Calculated band gap, mean nearest-neighbour distance and density for crystals that contain arsenic

Calculations with PBE+D3(BJ) in SIESTA give the band gap, mean nearest-neighbour distance and density shown here. The set holds 13 crystals that contain arsenic. The calculations do not give the mean atomic mass. It follows directly from the formula.

\begin{tabular}{lrrrr}
\hline
crystal & band gap (eV) & mean nearest-neighbour distance (Å) & density (g/cm³) & mean atomic mass (u) \\
\hline
GaIn3As4 (P-43m) & 0.0 & 2.56 & 5.37 & 89 \\
In2SbAs (P3m1) & 0.0 & 2.71 & 5.49 & 107 \\
Ga2BiAs (P-4m2) & 0.0 & 2.58 & 6.33 & 106 \\
In8As3P5 (Pm) & 0.3 & 2.58 & 4.97 & 81 \\
Ga2AsP (R3m) & 1.0 & 2.40 & 4.64 & 61 \\
AlIn3SbAs3 (P3m1) & 0.0 & 2.63 & 5.16 & 90 \\
Al2In3Sb2As3 (R3m) & 0.0 & 2.62 & 4.94 & 87 \\
AlGaIn2As4 (Pmm2) & 0.3 & 2.53 & 5.00 & 78 \\
AlBAs2 (Pmn2\_1) & 0.6 & 2.18 & 4.29 & 47 \\
In3As2N (I-4m2) & 0.0 & 2.46 & 5.83 & 85 \\
Al2Ga2In4Sb3As5 (Amm2) & 0.0 & 2.58 & 5.11 & 87 \\
CdAs2 (I4\_122) & 0.4 & 2.56 & 5.88 & 87 \\
Ga5As4P (R3m) & 0.6 & 2.44 & 4.96 & 68 \\
\hline
\end{tabular}

Density spans from 4.29 g/cm³ for AlBAs2 to 6.33 g/cm³ for Ga2BiAs. So Ga2BiAs has the highest density and AlBAs2 the lowest density. Density and mean atomic mass tend to move together. Where the density is higher, the mean atomic mass is mostly higher. Take AlGaIn2As4 and Al2In3Sb2As3. AlGaIn2As4 has the higher density, 5.00 g/cm³ against 4.94 g/cm³. But its mean atomic mass is lower, 78 u against 87 u. The same happens with In3As2N and AlIn3SbAs3. Here In3As2N has a higher density (5.83 g/cm³, compared with 5.16 g/cm³ for AlIn3SbAs3). Its mean atomic mass, however, is lower. The values are 85 u for In3As2N and 90 u for AlIn3SbAs3. Why is AlIn3SbAs3 less dense than In3As2N? Its atoms are heavier, but they take up more room. The volume per atom is 28.9 Å³ for AlIn3SbAs3 and 24.1 Å³ for In3As2N. Since density is mass over volume per atom, the larger volume decides it. Measured band gaps are usually larger than those calculated with PBE+D3(BJ).